The surface energy and mean nearest-neighbour distance of 11 films that contain niobium were computed at the r2SCAN level with VASP. The table below collects the results.

```
crystal          crystal structure   film  surface energy (J/m²)  mean nearest-neighbour distance (Å)
Ta2NbIr(110)               Heusler  9.0 Å                   2.68                                 2.71
TaNbAsP(010)                  Imm2  8.5 Å                   2.70                                 2.52
NbNi3(100)                    Pmmn  8.4 Å                   2.39                                 2.49
TaNb3As2P2(010)                 Cm  6.8 Å                   2.52                                 2.48
TaNbP2(010)                   Imm2  5.0 Å                   2.88                                 2.45
TaNbSe8(100)                  P422  5.9 Å                   0.06                                 2.41
Nb2PC(11-20)              P6_3/mmc  4.9 Å                   2.44                                 2.24
HfTaNbC3(010)                 Imm2  4.5 Å                   1.88                                 2.17
Ta2NbC3(001)                  Cmcm  8.9 Å                   1.63                                 2.13
TiNbC2(110)                 P4/mmm  4.4 Å                   1.80                                 2.13
Ti2NbN3(001)                I4/mmm  6.4 Å                   1.56                                 2.09
```

Crystals with a higher surface energy mostly had a larger mean nearest-neighbour distance as well. Against this tendency, the mean nearest-neighbour distance of TiNbC2(110) (2.13 Å) was smaller than that of TaNbSe8(100) (2.41 Å), even though its surface energy was higher (1.80 J/m² against 0.06 J/m²). TaNbP2(010) also departed from the tendency when compared with Ta2NbIr(110). Its surface energy was higher (2.88 J/m² against 2.68 J/m²), but its mean nearest-neighbour distance was smaller (2.45 Å against 2.71 Å). The highest surface energy was found for TaNbP2(010), at 2.88 J/m². The lowest surface energy belonged to TaNbSe8(100), at 0.06 J/m². Of the entries, 4 contain phosphorus. Their mean surface energy was 2.63 J/m², compared with 1.71 J/m² for the others.